We used SIESTA with vdW-DF-cx to calculate the minimum direct gaps of 7 crystals that contain oxygen. The table shows what came out. We did not relax the structures in this step. They had already been relaxed with PBE. Only the mean atomic mass is not a calculated result here. It follows from the formula alone.

| crystal | minimum direct gap (eV) | mean atomic mass (u) |
|---|---|---|
| Ba2TiSnO6 (P4/mmm) | 2.47 | 53.72 |
| LuAlO3 (C2/m) | 4.29 | 49.99 |
| SnO2 (C222_1) | 1.94 | 50.24 |
| Zr3HfO8 (Pmm2) | 4.12 | 48.35 |
| Zr3HfO8 (P-4m2) | 4.04 | 48.35 |
| SiO2 (C222_1) | 5.78 | 20.03 |
| Hf2In2O7 (C2/m) | 2.53 | 63.51 |

Most of the time, the crystals whose minimum direct gap is larger are the ones whose mean atomic mass is lower. This does not hold for Hf2In2O7 and SnO2, though: the minimum direct gap of Hf2In2O7 is larger (2.53 eV compared with 1.94 eV), yet its mean atomic mass is higher than that of SnO2 (63.51 u compared with 50.24 u).